**Crystals that contain lithium and their computed mean nearest-neighbour distances**

This table covers 10 crystals that contain lithium. The columns give mean nearest-neighbour distances, calculated with MACE-MPA-0+D3(BJ) using MACE. No calculation was needed for the mean atomic mass. The formula gives it.

```
crystal            mean atomic mass (u)  mean nearest-neighbour distance (Å)
LiScTe4 (P2_1/c)                   93.7                               2.8194
Li2GaInSe4 (Pm)                    64.3                               2.4301
LiAg3Cl4 (Pm-3m)                   59.0                               2.7342
LiInS2 (R-3m)                      46.5                               2.6243
LiNbAlBiO6 (Pm)                    43.2                               1.9258
Li2HfO3 (C2/c)                     40.1                               2.0672
Li2TeO3 (C2/c)                     31.6                               1.9097
Li3AlGa2O6 (C2/m)                  23.6                               1.9836
Na3LiC4 (Pmm2)                     15.5                               1.8638
Li8GeO6 (P6_3cm)                   14.9                               1.8859
```

Of all entries, LiScTe4 has the largest mean nearest-neighbour distance (2.8194 Å). Na3LiC4 has the smallest (1.8638 Å). Sorting by the mean atomic mass roughly sorts the crystals by the mean nearest-neighbour distance as well, in the same direction. The tendency does not hold for Li2GaInSe4 and LiAg3Cl4. Li2GaInSe4 has a higher mean atomic mass (64.3 u vs. 59.0 u). Its mean nearest-neighbour distance is nonetheless smaller (2.4301 Å vs. 2.7342 Å).